We run UPET 0.3.1 with PET-OMat-S on 6 crystals with the rock-salt structure that contain lead and report their calculated elastic constant C11, density and elastic constant C12 in the table.

| crystal | C11 (GPa) | density (g/cm³) | C12 (GPa) |
|---|---|---|---|
| PbTe | 90.25 | 7.832 | 10.9 |
| PbSe | 105.97 | 7.908 | 10.8 |
| PbSb | 78.92 | 8.459 | 16.5 |
| SnPb | 87.16 | 8.539 | 15.3 |
| PbBi | 98.30 | 10.012 | 17.6 |
| PbO | 155.73 | 10.181 | 56.1 |

- The table places PbO at the top in density, with 10.181 g/cm³, and PbTe at the bottom, with 7.832 g/cm³.
- A higher elastic constant C12 tends to go with a higher density in this set.
- PbTe and PbSe run against this tendency: PbTe has the higher elastic constant C12 of the two (10.9 GPa against 10.8 GPa), yet its density, 7.832 g/cm³, is lower than that of PbSe, 7.908 g/cm³.